Below are 16 point defects in crystals that contain phosphorus. For each, the table gives outward shift of the neighbours and defect formation energy as calculated with PBEsol in GPAW.

```
crystal     crystal structure                                                                defect  mean outward shift of neighbours (Å)  defect formation energy (eV)
BP                       Imm2  P vacancy, −1.2% biaxial strain in the (110) plane, cell of 31 atoms                                  0.09                         5.862
TaNbP2                     Cm                            Ta vacancy (site 3 of 3), cell of 35 atoms                                 -0.06                         4.616
B6P                      R-3m                                     B-on-P antisite, cell of 28 atoms                                 -0.09                         4.497
TaNbAsP                  Imm2                                          As vacancy, cell of 35 atoms                                 -0.02                         4.083
ZrTi3P2Te4                  –                     Ti vacancy (site 3 of 3), sheet, cell of 19 atoms                                  0.07                         3.763
GaP                      R-3m                                          Ga vacancy, cell of 27 atoms                                 -0.03                         2.886
InP               zinc blende                                    P-on-In antisite, cell of 32 atoms                                 -0.12                         2.725
AlIn2P3                  P3m1                                    P-on-Al antisite, cell of 24 atoms                                 -0.01                         2.544
AlInP2                    R3m                   P vacancy (next to 1 Al and 3 In), cell of 27 atoms                                 -0.23                         2.512
In2AsP                     Pm                            As vacancy (site 3 of 3), cell of 23 atoms                                 -0.20                         2.322
NbSiP                  P4/nmm                                          Si vacancy, cell of 23 atoms                                 -0.04                         1.860
Y3InP4                  Pm-3m                    P vacancy (next to 2 In and 4 Y), cell of 31 atoms                                  0.08                         1.622
GaAlP2                  P-4m2                                   Ga-on-Al antisite, cell of 32 atoms                                  0.01                         0.386
GeP3                     R-3m                                    Ge-on-P antisite, cell of 32 atoms                                  0.06                         0.268
BeGeAsP                   R3m                                   Be-on-Ge antisite, cell of 28 atoms                                 -0.16                         0.164
Al5As4P                   R3m                      P-on-As antisite (site 3 of 4), cell of 40 atoms                                 -0.06                        -0.268
```

The outward shift of the neighbours of the P vacancy in BP is 0.09 Å, the largest here. The outward shift of the neighbours of the P vacancy in AlInP2 is -0.23 Å, the smallest here. Sorting by outward shift of the neighbours does not put the defect formation energy in any clear order. The 4 crystals that contain arsenic have a mean outward shift of the neighbours of -0.11 Å. The others have a mean outward shift of the neighbours of -0.02 Å.